Calculated values of distance to the site's neighbours and change in volume per atom for 7 point defects in crystals that contain boron follow. Method: PET-OMAD-S+D3(BJ). Program: UPET.

<table>
<tr><th>crystal</th><th>crystal structure</th><th>defect</th><th>mean distance to neighbours (Å)</th><th>change in volume (%)</th></tr>
<tr><td>BN</td><td>wurtzite</td><td>S-doped, cell of 36 atoms</td><td>1.79</td><td>4.4</td></tr>
<tr><td>GaB3P2N2</td><td>Cm</td><td>S-doped, cell of 32 atoms</td><td>1.89</td><td>-0.2</td></tr>
<tr><td>AlBPN</td><td>R3m</td><td>Si-doped, cell of 28 atoms</td><td>1.97</td><td>5.2</td></tr>
<tr><td>AlBAs2</td><td>R3m</td><td>Si-doped, cell of 28 atoms</td><td>1.98</td><td>-1.2</td></tr>
<tr><td>GaBAs2</td><td>R3m</td><td>Sn-doped, cell of 28 atoms</td><td>2.51</td><td>2.1</td></tr>
<tr><td>Al3BAs4</td><td>Amm2</td><td>Ge-doped, cell of 32 atoms</td><td>2.51</td><td>2.7</td></tr>
<tr><td>InB2P3</td><td>R3</td><td>25% Sn</td><td>2.59</td><td>11.2</td></tr>
</table>

Of all entries, InB2P3 with 25% Sn shows the largest distance to the site's neighbours (2.59 Å) and S-doped BN the smallest distance to the site's neighbours (1.79 Å). No trend links the change in volume per atom to the distance to the site's neighbours among the listed crystals. The mean distance to the site's neighbours is 1.88 Å among the 3 crystals that contain nitrogen and 2.40 Å among the others.